# Computed change in volume per atom and distance to the site's neighbours for a set of point defects in crystals that contain phosphorus

Calculated change in volume per atom and distance to the site's neighbours are given below for 7 point defects in crystals that contain phosphorus. All values were obtained with r2SCAN using GPAW.

```
crystal  crystal structure                     defect  change in volume (%)  mean distance to neighbours (Å)
CoP3                  Im-3                     25% Zn                 5.689                             2.43
LiCo6P4              P-6m2                   12.5% Te                 5.309                             2.42
Al2GaP3               P3m1                   8.33% Si                 0.904                             2.42
SrSnP               P4/nmm                     25% Sb                 0.101                             2.45
In8P3N5               P3m1                    11.1% S                 0.053                             2.56
Nb2AsP                  Pc  W-doped, cell of 32 atoms                −0.686                             2.56
CdP2                I4_122                   12.5% Ag                −0.785                             2.57
```

There is a broad tendency for the distance to the site's neighbours to fall as the change in volume per atom rises, with some exceptions. The tendency does not hold for CoP3 with 25% Zn and Al2GaP3 with 8.33% Si. Although CoP3 with 25% Zn has a larger change in volume per atom (5.689 %, against 0.904 % for Al2GaP3 with 8.33% Si), its distance to the site's neighbours of 2.43 Å is larger than the 2.42 Å of Al2GaP3 with 8.33% Si.